Density, formation energy and volume per atom of crystals that contain oxygen

For 14 crystals that contain oxygen, density, formation energy and volume per atom were calculated with MACE-MPA-0+D3(BJ) in MACE and are tabulated below. Mean atomic masses derive from the chemical formulas, not from the calculations. Whether every one of these crystals can be made is not shown by these calculations. Some exist only on paper.

| crystal | structure | density (g/cm³) | formation energy (eV/atom) | mean atomic mass (u) | volume per atom (Å³) |
|---|---|---|---|---|---|
| LaLuO3 | I4/mcm | 8.405 | -3.709 | 72.38 | 14.30 |
| Sr2ZrHfO6 | Fm-3m | 6.301 | -3.522 | 54.09 | 14.26 |
| ZrHfTi2O8 | Cmm2 | 5.868 | -3.400 | 41.12 | 11.64 |
| ZrHfSi2O8 | I-4m2 | 5.705 | -3.394 | 37.82 | 11.01 |
| ZrTiO4 | Cmmm | 4.767 | -3.329 | 33.85 | 11.79 |
| Sr3Hf2SnO9 | Cmmm | 7.073 | -3.239 | 58.84 | 13.81 |
| Al2O3 | R-3 | 3.765 | -3.186 | 20.39 | 8.99 |
| SrTi2PbO6 | P4mm | 6.543 | -2.952 | 48.65 | 12.35 |
| LaHfNO2 | Pmma | 8.703 | -2.942 | 72.68 | 13.87 |
| BaTi2PbO6 | P4/mmm | 7.065 | -2.908 | 53.63 | 12.60 |
| AlGaO3 | R3c | 5.252 | -2.668 | 28.94 | 9.15 |
| ScTaPb2O6 | Fm-3m | 8.980 | -2.565 | 73.63 | 13.62 |
| Ba2SrCaSn4O12 | I4/mmm | 6.393 | -2.437 | 53.46 | 13.89 |
| CsClO3 | R3m | 3.516 | -1.040 | 43.27 | 20.44 |

The volume per atom ranges from 8.99 Å³ for Al2O3 to 20.44 Å³ for CsClO3. A higher mean atomic mass tends to go with a larger volume per atom. An exception is ScTaPb2O6: its mean atomic mass is higher than that of CsClO3 (73.63 u against 43.27 u), yet its volume per atom is smaller (13.62 Å³ against 20.44 Å³).